**Computed formation energy, maximum atomic spin moment and volume per atom of crystals of three elements**

Calculations with LDA in CP2K yield the formation energy, maximum atomic spin moment and volume per atom for 6 crystals of three elements. These values make up the table. Unlike the other columns, the mean atomic mass requires no calculation beyond the formula.

\begin{tabular}{lrrrrr}
\hline
crystal & structure & formation energy (eV/atom) & mean atomic mass (u) & max. spin moment of an atom (μB) & volume per atom (Å³) \\
\hline
AlFeO3 & R3c & -2.3656 & 26 & 4.14 & 9.0 \\
ZnFeO2 & P4/mmm & -1.2654 & 38 & 3.70 & 9.4 \\
MnCoSn & P6\_3/mmc & 0.1184 & 78 & 3.26 & 13.7 \\
MnCoSe & half-Heusler & -0.0538 & 64 & 3.65 & 13.8 \\
MnHSe2 & Cmcm & -0.2632 & 53 & 3.71 & 17.1 \\
CrPTe3 & C2/m & 0.0110 & 93 & 3.19 & 25.9 \\
\hline
\end{tabular}

The formation energy ranges from −2.3656 eV/atom for AlFeO3 to 0.1184 eV/atom for MnCoSn. The mean atomic mass broadly follows the formation energy. One exception is MnCoSn. Its formation energy of 0.1184 eV/atom exceeds the 0.0110 eV/atom of CrPTe3, but its mean atomic mass (78 u) is lower than that of CrPTe3 (93 u). For the 3 crystals that contain manganese, the mean formation energy is −0.0662 eV/atom. It is −1.2067 eV/atom for all other crystals.